**Maximum atomic spin moment, lattice parameter a and formation energy calculated for crystals of space group I4_1/a**

The values in the table were obtained from PBE+U calculations in VASP and cover the maximum atomic spin moment, lattice parameter a and formation energy of 10 crystals of space group I4_1/a. The column for mean atomic mass was filled in from the formulas, not from the calculations.

| crystal | mean atomic mass (u) | max. spin moment of an atom (μB) | a (Å) | formation energy (eV/atom) |
|---|---|---|---|---|
| La2V2O7 | 45 | 1.1 | 7.396 | −3.172 |
| MnPbF4 | 56 | 4.7 | 5.698 | −2.802 |
| MgV2O4 | 27 | 1.9 | 6.096 | −2.727 |
| LuMn2O4 | 50 | 3.5 | 5.658 | −2.593 |
| CdCoF4 | 41 | 2.8 | 5.314 | −2.397 |
| V2CdO4 | 40 | 1.9 | 6.313 | −2.244 |
| ScFe2O4 | 32 | 3.9 | 5.539 | −2.218 |
| BiVO4 | 54 | 0.0 | 5.189 | −2.140 |
| V2HgO4 | 52 | 1.9 | 6.367 | −1.983 |
| EuHgCl4 | 82 | 6.7 | 6.866 | −1.932 |

No clear connection between the mean atomic mass and the lattice parameter a was found in this set. In this set, the lattice parameter a was largest for La2V2O7, with 7.396 Å, and smallest for BiVO4, with 5.189 Å.